The table below lists the maximum zone-centre phonon frequency without LO shift, Young's modulus, minimum optical phonon frequency and formation energy of 9 crystals that contain palladium, all calculated with PET-OMat-S in UPET 0.3.1.

```
crystal      structure  max. phonon at Γ, no LO shift (cm⁻¹)  Young's modulus (GPa)  min. optical phonon at Γ (cm⁻¹)  formation energy (eV/atom)
ScZrPd4          F-43m                                 305.2                    160                           −65.18                       −0.61
Pd3IrSi4            Pm                                 392.6                    176                            80.48                       −0.58
Ti2NiPdSi2      P2_1/m                                 395.5                    213                           125.97                       −0.83
Fe4CoPd             Pm                                 287.1                    119                            57.52                        0.03
MnFe2Ni12Pd       R-3m                                 299.2                    227                            93.21                       −0.06
Ni5Pd             C2/m                                 295.8                    219                            96.84                        0.04
LiPdPt6         P4/mmm                                 372.6                    204                            69.11                       −0.24
PdPtGe2         P2_1/m                                 232.4                    126                            60.21                       −0.47
Pd2Ir             Cmmm                                 211.8                    218                           104.90                        0.12
```

If you compare two crystals from the table, the one with the higher formation energy usually has the lower maximum zone-centre phonon frequency without LO shift. Compare MnFe2Ni12Pd with PdPtGe2. Although MnFe2Ni12Pd has a higher formation energy (−0.06 eV/atom versus −0.47 eV/atom), its maximum zone-centre phonon frequency without LO shift is higher (299.2 cm⁻¹ versus 232.4 cm⁻¹). The maximum zone-centre phonon frequency without LO shift spans the range from 211.8 cm⁻¹ for Pd2Ir to 395.5 cm⁻¹ for Ti2NiPdSi2.

The table lists negative numbers for imaginary phonon frequencies, following the usual convention. A structure with such a frequency is not stable in this form.